## Effective hole mass, band gap and effective electron mass computed for a set of crystals that contain selenium

The table lists effective hole mass, band gap and effective electron mass for 13 crystals that contain selenium, calculated with LAK in VASP. The geometries of the crystals come from an earlier relaxation with PBEsol. The mean atomic mass in the table comes from the formula of each crystal rather than from the calculations.

| crystal | structure | hole mass (mₑ) | mean atomic mass (u) | band gap (eV) | electron mass (mₑ) |
|---|---|---|---|---|---|
| Hf2Se3S | C2 | 2.10 | 104 | 2.11 | 1.1 |
| HfTiSe4 | Pc | 1.05 | 90 | 0.63 | 0.9 |
| CaLi4Se2I2 | P4/mmm | 0.71 | 53 | 2.91 | 0.6 |
| TiSnSe4 | I-4 | 0.62 | 80 | 0.96 | 0.6 |
| TiSnSe4 | P222_1 | 1.18 | 80 | 1.26 | 0.6 |
| Na3PSe2S2 | P2_1 | 0.91 | 40 | 2.16 | 0.6 |
| WSe3 | P4/ncc | 0.89 | 105 | 0.67 | 0.4 |
| Li2Se | antifluorite | 0.67 | 31 | 3.81 | 0.4 |
| Mg4TeSeS2 | Imma | 0.37 | 46 | 1.38 | 0.3 |
| HgPbSe2 | P3m1 | 0.56 | 141 | 0.79 | 0.2 |
| Cd5SeS4 | R3m | 0.46 | 77 | 1.55 | 0.2 |
| MnZn4Se5 | R3m | 0.53 | 71 | 1.44 | 0.2 |
| Cd5HgTeSe5 | P3m1 | 0.27 | 107 | 0.31 | 0.1 |

Among these crystals, Hf2Se3S has the largest effective hole mass, 2.10 mₑ, and Cd5HgTeSe5 has the smallest, 0.27 mₑ. Crystals with a larger effective hole mass tend to have a larger effective electron mass as well, though not in every case. A departure from this pattern is seen for WSe3 and TiSnSe4 (I-4). Their effective hole masses are 0.89 mₑ and 0.62 mₑ, so WSe3 has the larger effective hole mass, but the effective electron masses are 0.4 mₑ and 0.6 mₑ, so the effective electron mass of WSe3 is smaller.